Calculated electron affinity, band gap and ionisation energy of sheets that contain sulfur

Calculations with RPBE in GPAW were performed for 7 sheets that contain sulfur, and the resulting electron affinity, band gap and ionisation energy are collected in the table below. The geometries were taken from an earlier relaxation with PBE+D3(BJ).

| crystal | form | electron affinity (eV) | band gap (eV) | ionisation energy (eV) |
|---|---|---|---|---|
| HfSeS | 2 layers | 4.92 | 0.71 | 5.63 |
| InS | turned 180°, S over a hollow | 4.59 | 1.43 | 6.02 |
| ZrS2 | 2 layers | 5.35 | 0.94 | 6.29 |
| Zr2Hf3S10 | 2 layers | 5.27 | 1.01 | 6.28 |
| WTeS | 2 layers | 3.43 | 0.99 | 4.42 |
| WSeS | 4 layers | 4.23 | 0.87 | 5.10 |
| MoS2 | 2 layers | 4.14 | 1.25 | 5.39 |

No consistent connection is found between the electron affinity and the band gap of the crystals listed. The largest band gap in the table is found for InS (1.43 eV), the smallest for HfSeS (0.71 eV).